### Density and mean nearest-neighbour distance of crystals of space group Fmm2

The table below gives calculated values of the density and mean nearest-neighbour distance for 13 crystals of space group Fmm2. All calculations used LDA as implemented in VASP 6.6.1.

| crystal | density (g/cm³) | mean nearest-neighbour distance (Å) |
|---|---|---|
| Rb2TeBr3Cl3 | 4.1 | 2.81 |
| GaInAg2Te4 | 6.2 | 2.67 |
| AlIn3Sb2As2 | 5.4 | 2.58 |
| Li6Zn2Pt6GeSn | 11.4 | 2.57 |
| Li6Zn2Pd6GeSn | 7.6 | 2.56 |
| SiGe5Sn2 | 5.2 | 2.48 |
| MnCo2Ni2W3 | 14.6 | 2.47 |
| Li6Zn2Ni6GeSn | 6.4 | 2.45 |
| CoCu2SnSe4 | 6.1 | 2.33 |
| FeCu2SnS4 | 4.9 | 2.24 |
| Fe3CoB2 | 8.3 | 2.09 |
| MnFe2CoB2 | 8.3 | 2.08 |
| Si3C | 2.7 | 1.91 |

Of all entries, MnCo2Ni2W3 has the highest density (14.6 g/cm³) and Si3C the lowest (2.7 g/cm³). The density and the mean nearest-neighbour distance do not appear to be related in any systematic way here. Moving down the group in the series Li6Zn2Ni6GeSn 6.4 g/cm³, Li6Zn2Pd6GeSn 7.6 g/cm³, Li6Zn2Pt6GeSn 11.4 g/cm³, the density rises at every step. Averaged over the 4 crystals that contain cobalt, the density is 9.3 g/cm³. The remaining ones average 6.0 g/cm³.

LDA usually gives volumes slightly smaller than measured, and therefore densities slightly too high.